# Maximum shift of a host atom and outward shift of the neighbours for a set of point defects in crystals that contain tungsten

Calculations with PBEsol in the unnamed code have given us the maximum shift of a host atom and outward shift of the neighbours of 10 point defects in crystals that contain tungsten, which are set out in the table below.

```
crystal,crystal structure,defect,max. shift of a host atom (Å),mean outward shift of neighbours (Å)
TiWC2,P-6m2,"Ti-on-W antisite, cell of 32 atoms",0.04,0.016
WO3,ReO3 type,"O vacancy, cell of 31 atoms",0.10,0.104
W2MoSi4Ge2,Cm,"Mo-on-Ge antisite (next to 3 Ge, 3 Mo, 2 Si and 2 W), cell of 27 atoms",0.07,-0.006
ReW2MoS8,–,"S-on-W antisite, sheet, cell of 36 atoms",0.22,0.042
W2Mo,CdI2 type,"Mo-on-W antisite, cell of 27 atoms",0.00,-0.002
Ti5Ru4W,P4/mmm,"Ti vacancy (site 1 of 3), cell of 39 atoms",0.12,-0.002
SrW4O12,Im-3m,"W vacancy, cell of 33 atoms",0.38,0.109
SrW2O6,C2/m,"W vacancy, cell of 26 atoms",0.46,0.142
W4Mo3,I4/mmm,"W vacancy (next to 4 Mo and 4 W), cell of 34 atoms",0.03,-0.023
V4W3,I4/mmm,"V-on-W antisite (8-fold site), cell of 35 atoms",0.02,-0.014
```

The table suggests that a larger maximum shift of a host atom goes, more often than not, with a larger outward shift of the neighbours. Against this trend, the W vacancy in W4Mo3 combines a larger maximum shift of a host atom than the Mo-on-W antisite in W2Mo (0.03 Å versus 0.00 Å) with an outward shift of the neighbours that is smaller (-0.023 Å versus -0.002 Å). The mean maximum shift of a host atom of the 3 crystals that contain oxygen is 0.31 Å. The crystals that remain have a mean maximum shift of a host atom of 0.07 Å.